The table contains 10 crystals of two elements together with their product of resistivity and mean free path and basal-plane Drude plasma energy, which were calculated with r2SCAN+rVV10 in the unnamed code. The mean atomic mass in the table was not a result of the calculations but followed directly from the formula of each crystal.

| crystal | structure | mean atomic mass (u) | resistivity × mean free path (×10⁻¹⁶ Ω m²) | basal-plane Drude plasma energy (eV) |
|---|---|---|---|---|
| CuSn2 | fluorite | 100.32 | 8.5 | 9.134 |
| InAg3 | I4/mmm | 109.61 | 9.0 | 8.789 |
| AgSn2 | R-3m | 115.10 | 9.5 | 8.476 |
| AuSn2 | R-3m | 144.80 | 11.2 | 7.913 |
| IrW | P4/mmm | 188.03 | 8.2 | 7.709 |
| CuW | P4/mmm | 123.69 | 7.6 | 7.512 |
| RhW | P4/mmm | 143.38 | 7.8 | 7.500 |
| CoW | P4/mmm | 121.39 | 7.8 | 7.121 |
| AgPd | P4/nmm | 107.15 | 9.4 | 6.554 |
| InNi3 | I4/mmm | 72.72 | 9.3 | 3.922 |

Sorting the crystals by mean atomic mass did not bring them into any recognisable order of product of resistivity and mean free path. The mean product of resistivity and mean free path was 7.8 ×10⁻¹⁶ Ω m² for the 4 crystals that contain tungsten and 9.5 ×10⁻¹⁶ Ω m² for the remaining ones.